This table holds 6 crystals that contain lead. Its columns give the bulk modulus, effective hole mass and band gap. All values came from PBE+D3(BJ) calculations in the unnamed code.

```
crystal        bulk modulus (GPa)  hole mass (mₑ)  band gap (eV)
CdPbI4 (R-3m)                  15           0.914            1.9
CdPbI4 (P3m1)                  15           1.001            1.9
MnPbI4 (R-3m)                  16           1.034            1.3
ZnPbI4 (R-3m)                  16           0.737            1.4
PbO (P4/nmm)                   29           2.960            1.3
PbGeO3 (Cmcm)                 109           1.211            1.6
```

We saw a tendency in the table. Where the effective hole mass was larger, the bulk modulus was mostly higher too. Compare CdPbI4 (P3m1) with ZnPbI4. The effective hole mass of CdPbI4 (P3m1) was 1.001 mₑ, that of ZnPbI4 was 0.737 mₑ. The bulk modulus came to 15 GPa and 16 GPa. So the bulk modulus of CdPbI4 (P3m1) was lower, against the tendency.